Electron affinity and ionisation energy across films that contain tin

The table lists electron affinity and ionisation energy for 7 films that contain tin. All values were calculated with PBE in CP2K. The atomic positions and cells were first relaxed with LDA.

| crystal | crystal structure | film | electron affinity (eV) | ionisation energy (eV) |
|---|---|---|---|---|
| Si2GeSn(100) | Pmma | 6.0 Å, H-capped | 3.688 | 4.5 |
| MgSnTeS(11-20) | R3m | 14.2 Å | 3.486 | 4.5 |
| MgSnO3(0001) | R-3 | 9.3 Å | 2.701 | 6.0 |
| CdSnTe2(11-20) | R-3m | 4.3 Å | 4.028 | 4.8 |
| Cu2SnS3(010) | Cc | 11.3 Å | 4.682 | 4.8 |
| MgSnSeS(11-20) | R3m | 5.9 Å | 3.286 | 5.0 |
| GeSn(10-10) | wurtzite | 3.7 Å, H-capped | 3.484 | 4.9 |

The electron affinity ranges from 2.701 eV for MgSnO3(0001) to 4.682 eV for Cu2SnS3(010). Crystals with a larger electron affinity mostly have a lower ionisation energy. CdSnTe2(11-20) and MgSnTeS(11-20) are one exception. The electron affinity of CdSnTe2(11-20) is larger (4.028 eV against 3.486 eV). But its ionisation energy is higher (4.8 eV against 4.5 eV). 3 crystals here contain magnesium. Their mean electron affinity is 3.158 eV. For the others, it is 3.970 eV.